# Calculated lattice parameter a and density of crystals of space group Imm2

This table holds calculated lattice parameter a and density for 8 crystals of space group Imm2. The method is r2SCAN+D4, and the program is the unnamed code.

```
crystal    a (Å)  density (g/cm³)
MgCdHg3S5  4.146             5.99
Ga2BP3     3.593             3.99
AlB3N4     2.631             2.41
In2Se2S    4.088             4.92
Ga5AsP3N   3.752             4.78
Al2Se2S    3.814             3.39
ZnCd2S3    3.996             4.65
Ga2Se2S    3.816             4.61
```

Density ranges from 2.41 g/cm³ for AlB3N4 to 5.99 g/cm³ for MgCdHg3S5. Crystals with a higher density mostly have a larger lattice parameter a as well. Compare Ga5AsP3N with Ga2Se2S. With 4.78 g/cm³, Ga5AsP3N has the higher density (against 4.61 g/cm³), yet its lattice parameter a of 3.752 Å is smaller than the 3.816 Å of Ga2Se2S.